## Table of crystals of space group Cmmm with volume per atom and density

The following table holds volume per atom and density of 15 crystals of space group Cmmm, as computed with PBE in VASP. The mean atomic mass is not a calculated result. It follows directly from the formula.

```
crystal	volume per atom (Å³)	mean atomic mass (u)	density (g/cm³)
Y4I	34.7	96.50	4.6
NaMg2Si2	33.7	25.55	1.3
CaAu4	32.8	165.59	8.4
CdCoCl4	23.3	52.19	3.7
BAs5	21.4	64.24	5.0
Y3C2	20.8	58.15	4.6
GaP4	19.1	38.72	3.4
Si4Ge	18.2	36.99	3.4
Li3Zn2	17.2	30.32	2.9
BeAl6	16.9	24.41	2.4
Si2P	16.5	29.05	2.9
Al3N	14.6	23.74	2.7
Be2Se	13.6	32.33	4.0
MgSnO4	12.3	34.50	4.6
SiB6	8.2	13.28	2.7
```

The volume per atom is largest for Y4I (34.7 Å³) and smallest for SiB6 (8.2 Å³). The mean atomic mass and the volume per atom tend to rise together here: a higher mean atomic mass usually comes with a larger volume per atom. GaP4 and NaMg2Si2 do not fit the tendency. With the higher mean atomic mass (38.72 u against 25.55 u), GaP4 still has the smaller volume per atom (19.1 Å³ against 33.7 Å³).